**Calculated density of states near the Fermi level and work function of films with (100) faces**

The following table gives calculated values of density of states near the Fermi level and work function for 8 films with (100) faces. All values were obtained with r2SCAN in VASP. The geometries were not optimised in this step, having previously been relaxed with PBEsol.

```
crystal	crystal structure	film	DOS within 0.2 eV of the Fermi level (states/eV per atom)	work function (eV)
Ta5Nb(100)	P2/m	5.7 Å	1.1	3.6
NbAsP(100)	–	8 Å, As at the surface	0.3	3.7
TiNbSi3Ge(100)	C2	4.2 Å	0.4	4.4
TlNi2S2(100)	I4/mmm	3.7 Å	0.6	4.7
NiSi(100)	Pmmn	8.9 Å	0.4	4.8
Rh2IrSn(100)	I4/mmm	5.9 Å	0.8	4.9
CoReB(100)	–	8 Å, Co at the surface	0.8	5.3
RuO2(100)	P4_2/mnm	8.9 Å	0.5	5.8
```

RuO2(100) stands at the upper end of the range, with a work function of 5.8 eV, and Ta5Nb(100) at the lower end, with 3.6 eV. The table offers no clear connection between the work function of a crystal and its density of states near the Fermi level.